For 9 point defects in crystals that contain aluminium, maximum gap near the Fermi level and change in volume per atom were calculated with r2SCAN in VASP and are given in the table.

```
crystal    crystal structure                      defect  max. gap near the Fermi level (eV)  change in volume (%)
LaAlO3                  R-3c  Cd-doped, cell of 40 atoms                                4.09                 -0.57
Al4AsP3                   Pm                    6.25% Zn                                1.99                 -0.18
YSc3Al2N6               Pmm2                     16.7% O                                1.06                 -0.61
AlIn2As3                Imm2  Ge-doped, cell of 30 atoms                                0.43                  1.27
Al2AsP                 P-4m2                    12.5% Te                                1.60                  1.20
InAlN2                Pna2_1                     12.5% O                                1.58                  1.49
AlInAsP                  R3m  Ge-doped, cell of 28 atoms                                1.22                  0.87
Al2O3                   R-3c  Ce-doped, cell of 40 atoms                                4.35                  5.10
Al3InN4                   Pm                       25% C                                1.23                  2.84
```

Of the crystals listed, Ce-doped Al2O3 had the largest maximum gap near the Fermi level, 4.35 eV, and Ge-doped AlIn2As3 the smallest maximum gap near the Fermi level, 0.43 eV. No clear relation between change in volume per atom and maximum gap near the Fermi level was found in this table. Of the crystals listed, 4 contain indium. Their mean maximum gap near the Fermi level was 1.11 eV, that of the others 2.62 eV.